The table below lists the minimum optical phonon frequency, formation energy and volume per atom of 10 crystals that contain silver, all calculated with PET-OMAD-S in UPET.

| crystal | structure | min. optical phonon at Γ (cm⁻¹) | formation energy (eV/atom) | volume per atom (Å³) |
|---|---|---|---|---|
| In2Ag2Te3S | C2 | 28.9 | -0.254 | 30.51 |
| LaAgPb5 | P4/mmm | 33.5 | -0.145 | 28.97 |
| CdAg5Ge2 | Pmm2 | 46.4 | 0.057 | 17.29 |
| CuAg2Sb | Pmn2_1 | 50.5 | 0.085 | 17.30 |
| Na2InAgP2 | P-4m2 | 52.0 | -0.248 | 21.02 |
| InAgSn | P3m1 | 58.6 | 0.024 | 22.62 |
| Ag3AuPd3Sb | Pmmm | 66.3 | -0.187 | 16.29 |
| MgAlAg2 | Heusler | 86.8 | -0.198 | 16.65 |
| TiAlAgIr | F-43m | 95.8 | -0.517 | 14.92 |
| Cu2AgSn | P-6m2 | 96.2 | 0.179 | 17.28 |

Moving to entries with a higher minimum optical phonon frequency, one usually finds that the volume per atom is smaller. An exception is InAgSn: its minimum optical phonon frequency (58.6 cm⁻¹) is higher than that of CdAg5Ge2 (46.4 cm⁻¹), yet its volume per atom, 22.62 Å³, is larger than that of CdAg5Ge2 (17.29 Å³). Averaged over the 3 entries that contain indium, the volume per atom is 24.72 Å³, whereas the remaining crystals average 18.39 Å³.